### Crystals of three elements: minimum direct gaps

Calculated minimum direct gaps are given for 15 crystals of three elements. The calculations used PBEsol+D3 and were run in PySCF 2.15.1. The input structures were relaxed with r2SCAN prior to this work. The column of mean atomic mass is included for reference and is determined by composition alone.

| crystal | minimum direct gap (eV) | mean atomic mass (u) |
|---|---|---|
| Cs2TeCl6 (Fm-3m) | 2.805 | 67 |
| Mg3ZnS4 (P-43m) | 2.743 | 33 |
| Mg3ZnSe4 (P-43m) | 1.916 | 57 |
| Cs3AuSe (P6_3/mmc) | 1.821 | 135 |
| Cs3AuS (P6_3/mmc) | 1.749 | 126 |
| Mg3ZnTe4 (P-43m) | 1.687 | 81 |
| AgPO3 (R3m) | 1.450 | 37 |
| CaLiN (Pnma) | 1.400 | 20 |
| Sr2AuP (Heusler) | 0.764 | 101 |
| Ba2AuP (Heusler) | 0.684 | 126 |
| AgAsO3 (R3m) | 0.542 | 46 |
| Cd3Se2S (P3m1) | 0.451 | 88 |
| CsGeI3 (cubic perovskite) | 0.442 | 117 |
| RbGeI3 (cubic perovskite) | 0.367 | 108 |
| Ca2AuP (Heusler) | 0.187 | 77 |

Sorting the crystals by mean atomic mass gives no systematic ordering of the minimum direct gap. The minimum direct gap decreases steadily along the series Mg3ZnS4 2.743 eV, Mg3ZnSe4 1.916 eV, Mg3ZnTe4 1.687 eV.